**Shear modulus and lattice parameter a of crystals of space group P4/nmm**

The table below lists the shear modulus and lattice parameter a of 10 crystals of space group P4/nmm, all calculated with LDA in GPAW 26.7.0.

```
crystal  shear modulus (GPa)   a (Å)
CsLiSe                 14.52  4.5507
BaClF                  22.29  4.2975
NaLiSe                 22.37  4.1027
CaZnSbF                12.20  4.0702
CaAgTeF                29.53  4.0544
SrClF                  30.59  4.0232
PbClF                  23.58  4.0073
NaCuS                  31.28  3.8060
CaClF                  35.91  3.7865
LiZrSiP                91.26  3.5313
```

LiZrSiP has the highest shear modulus in the table at 91.26 GPa, and CaZnSbF the lowest at 12.20 GPa. As a rule, though with exceptions, the shear modulus is lower where the lattice parameter a is larger. Compare BaClF and CaZnSbF: BaClF has a lattice parameter a of 4.2975 Å and CaZnSbF one of 4.0702 Å, so BaClF has the larger lattice parameter a. Its shear modulus is higher, though: 22.29 GPa for BaClF, 12.20 GPa for CaZnSbF. Down one group: CaClF 35.91 GPa, SrClF 30.59 GPa, BaClF 22.29 GPa. The shear modulus decreases at each step.